The values in this table are distance to the site's neighbours and substitution energy for 7 oxygen-doped crystals that contain boron, calculated in Quantum ESPRESSO at the PBEsol level.

```
crystal   crystal structure                     defect  mean distance to neighbours (Å)  substitution energy (eV)
VB2                  P6/mmm  O-doped, cell of 24 atoms                           1.6815                       2.2
BN              zinc blende  O-doped, cell of 54 atoms                           1.6525                       2.1
CrB                    Cmcm  O-doped, cell of 24 atoms                           1.8709                       0.7
Fe23B6                Fm-3m  O-doped, cell of 29 atoms                           2.1156                       0.4
Al3B5N8                  Cm  O-doped, cell of 32 atoms                           1.6225                      −0.6
LaBN2                   P-1  O-doped, cell of 24 atoms                           1.4093                      −2.2
Ti4Al2BC              P-3m1  O-doped, cell of 32 atoms                           2.1092                      −3.8
```

Looking at the distance to the site's neighbours, the range runs from 1.4093 Å for O-doped LaBN2 up to 2.1156 Å for O-doped Fe23B6. For these crystals, knowing the distance to the site's neighbours does not help much in guessing the substitution energy.

Among the crystals, 3 contain nitrogen. Their average distance to the site's neighbours is 1.5614 Å, against 1.9443 Å for the rest of the table. A similar distance to the site's neighbours does not mean a similar substitution energy. O-doped Fe23B6 has 2.1156 Å and O-doped Ti4Al2BC has 2.1092 Å, yet the substitution energies are 0.4 eV and −3.8 eV. Atoms are exchanged with the pure elements in these defect energies, and all defects are neutral.